For 20 crystals of space group P-42_1m, the formation energies were calculated with PBEsol using Quantum ESPRESSO 7.5. The results are given below. The mean atomic mass in the table is taken from the chemical formula, not from the calculations.

```
crystal     mean atomic mass (u)  formation energy (eV/atom)
RuWO4                         58                      −1.665
LiMnPO4                       22                      −2.108
TaMoO4                        57                      −2.358
Ag4GeSe2S2                    81                      −0.053
MgNb2O6                       34                      −2.785
TiAg4Se2S2                    78                      −0.433
NbVO4                         35                      −2.598
HfVO4                         49                      −2.959
HfAg4Se2S2                    92                      −0.472
TaWO4                         71                      −2.325
Cr3GeP                        52                       0.072
TaNbO4                        56                      −2.651
WS3                           70                      −0.037
TaAlO4                        45                      −2.886
NbWO4                         57                      −2.291
NaLiGa2Te4                    85                      −0.426
Li2MnF6                       20                      −2.432
GeSnSe4                       85                      −0.036
WMoO4                         57                      −2.010
NaSn5                        103                      −0.106
```

The highest formation energy in the table belongs to Cr3GeP, at 0.072 eV/atom. The lowest formation energy belongs to HfVO4, at −2.959 eV/atom. The formation energy is mostly higher where the mean atomic mass is higher, though not in every case. HfAg4Se2S2 and Cr3GeP run against this tendency: HfAg4Se2S2 has the higher mean atomic mass (92 u against 52 u), yet its formation energy is lower (−0.472 eV/atom against 0.072 eV/atom). Likewise, TaNbO4 has a higher mean atomic mass than LiMnPO4 (56 u and 22 u, respectively), while the formation energy of TaNbO4 (−2.651 eV/atom) is lower than that of LiMnPO4 (−2.108 eV/atom). Crystals that contain oxygen, 11 in number, average a formation energy of −2.421 eV/atom. The rest average −0.436 eV/atom. TaWO4 and WS3 match closely in mean atomic mass (71 u, 70 u) but not in formation energy (−2.325 eV/atom, −0.037 eV/atom).